### Volume per atom, Fermi velocity, density of states near the Fermi level and lattice parameter c for crystals with the hcp structure

The table lists the volume per atom, Fermi velocity, density of states near the Fermi level and lattice parameter c of 6 crystals with the hcp structure, calculated with HSE06 in VASP.

| crystal | volume per atom (Å³) | mean Fermi velocity (×10⁵ m/s) | DOS within 0.2 eV of the Fermi level (states/eV per atom) | c (Å) |
|---|---|---|---|---|
| Nb | 18.27 | 6.25 | 1.042 | 5.2178 |
| Ta | 18.40 | 6.24 | 0.989 | 5.1092 |
| Ru | 13.22 | 9.34 | 0.577 | 4.2259 |
| Ti | 17.03 | 4.84 | 0.512 | 4.6122 |
| Li | 20.51 | 9.65 | 0.407 | 5.0415 |
| Cu | 12.01 | 13.39 | 0.245 | 4.1859 |

The volume per atom tends to be larger where the lattice parameter c is larger. Counterexample: Nb and Li. Lattice parameter c: 5.2178 Å and 5.0415 Å. Volume per atom: 18.27 Å³ and 20.51 Å³. So Nb has the larger lattice parameter c and yet the smaller volume per atom. The lattice parameter c is largest for Nb (5.2178 Å) and smallest for Cu (4.1859 Å).